### Calculated volume per atom, band gap and density of crystals that contain iodine

The values in this table come from PBE+D3(BJ) calculations in GPAW and cover the volume per atom, band gap and density of 9 crystals that contain iodine. Unlike the other columns, the mean atomic mass requires no calculation beyond the formula. PBE+D3(BJ) tends to underestimate band gaps relative to measurement.

| crystal | structure | volume per atom (Å³) | band gap (eV) | density (g/cm³) | mean atomic mass (u) |
|---|---|---|---|---|---|
| PtPI | P3m1 | 21.228 | 0.0 | 9.2 | 117.7 |
| Ta3SeI7 | P6_3mc | 30.119 | 0.5 | 7.6 | 137.3 |
| BiTeI | P3m1 | 37.045 | 1.1 | 6.9 | 154.5 |
| AuSbI2Cl2 | P3m1 | 29.413 | 0.0 | 6.1 | 107.2 |
| TiPbI6 | R3 | 38.314 | 0.8 | 5.5 | 127.1 |
| Bi2I3Br3 | Cm | 39.385 | 2.3 | 5.5 | 129.8 |
| HfTiI8 | P2 | 38.123 | 1.0 | 5.4 | 124.2 |
| BiSb3I12 | R3 | 40.824 | 2.0 | 5.3 | 131.1 |
| Mg2CdHgI8 | Pm | 39.793 | 1.9 | 4.8 | 114.7 |

A higher density tends to go with a smaller volume per atom in this table. Counter to this tendency, the volume per atom of Bi2I3Br3 (39.385 Å³) is larger than that of HfTiI8 (38.123 Å³), even though the density of Bi2I3Br3 is higher (5.5 g/cm³ vs 5.4 g/cm³).